Listed here are 12 crystals that contain oxygen together with their maximum zone-centre phonon frequency without LO shift and minimum direct gap, which were computed with r2SCAN+D3(BJ) using the unnamed code. The column of mean atomic masses is taken from the formulas and does not come from the calculations.

| crystal | structure | mean atomic mass (u) | max. phonon at Γ, no LO shift (cm⁻¹) | minimum direct gap (eV) |
|---|---|---|---|---|
| La2MgSiO6 | R-3 | 43 | 784.55 | 4.614 |
| Ba2LaTaO6 | C2/m | 69 | 790.81 | 4.263 |
| MgTiO3 | R3c | 24 | 803.52 | 4.071 |
| Sr2ScTaO6 | C2/c | 50 | 848.20 | 3.997 |
| SrPtTeO6 | P312 | 56 | 681.63 | 2.846 |
| BaSrTi2O6 | P4mm | 42 | 775.20 | 2.680 |
| BaTiO3 | P4mm | 47 | 541.03 | 2.660 |
| SiGeSn2O8 | P2/m | 39 | 875.45 | 2.427 |
| H4C9N2O | C2/m | 10 | 3189.63 | 1.770 |
| H5C9SClO | P-1 | 12 | 3213.32 | 1.432 |
| ZnSn2O3 | P2_1/m | 58 | 573.72 | 1.157 |
| SbBr3O | C2/m | 75 | 765.52 | 0.308 |

The maximum zone-centre phonon frequency without LO shift and the mean atomic mass tend to move in opposite directions: where the maximum zone-centre phonon frequency without LO shift is higher, the mean atomic mass is mostly lower. Ba2LaTaO6 and BaTiO3 go against this: Ba2LaTaO6 has the higher maximum zone-centre phonon frequency without LO shift of the two (790.81 cm⁻¹ against 541.03 cm⁻¹), yet its mean atomic mass is higher (69 u against 47 u).

Another case of this kind is found in Sr2ScTaO6 and BaSrTi2O6. At 848.20 cm⁻¹, the maximum zone-centre phonon frequency without LO shift of Sr2ScTaO6 is higher than the 775.20 cm⁻¹ of BaSrTi2O6, but the mean atomic mass of Sr2ScTaO6, 50 u, is higher than the 42 u of BaSrTi2O6. Among the entries, H5C9SClO has the highest maximum zone-centre phonon frequency without LO shift at 3213.32 cm⁻¹, while BaTiO3 has the lowest, at 541.03 cm⁻¹.